## Calculated values of lattice parameter a and density across crystals of space group I-42m that contain tellurium

We compute the lattice parameter a and density of 7 crystals of space group I-42m that contain tellurium with MACE-MPA-0, using MACE 0.3.16, and collect the results in the table below. We derive the mean atomic mass from each formula, independently of the calculations.

```
crystal	mean atomic mass (u)	a (Å)	density (g/cm³)
Mg4Te3Se	69.87	6.3605	3.61
NaMn2InTe4	94.76	6.6941	4.41
LiMn2InTe4	92.75	6.4115	4.65
Mn2InCuTe4	99.83	6.3318	5.19
Zn4Te3Se	90.41	6.0935	5.33
Tl2CdGeTe4	138.03	8.6255	6.75
Tl2CdSnTe4	143.78	8.7267	6.78
```

The lattice parameter a and the mean atomic mass follow a common trend: where the lattice parameter a is larger, the mean atomic mass is usually higher too. Compared with Mn2InCuTe4, LiMn2InTe4 has a larger lattice parameter a (6.4115 Å against 6.3318 Å), yet a lower mean atomic mass (92.75 u against 99.83 u), contrary to the trend. The largest lattice parameter a belongs to Tl2CdSnTe4 (8.7267 Å) and the smallest lattice parameter a to Zn4Te3Se (6.0935 Å).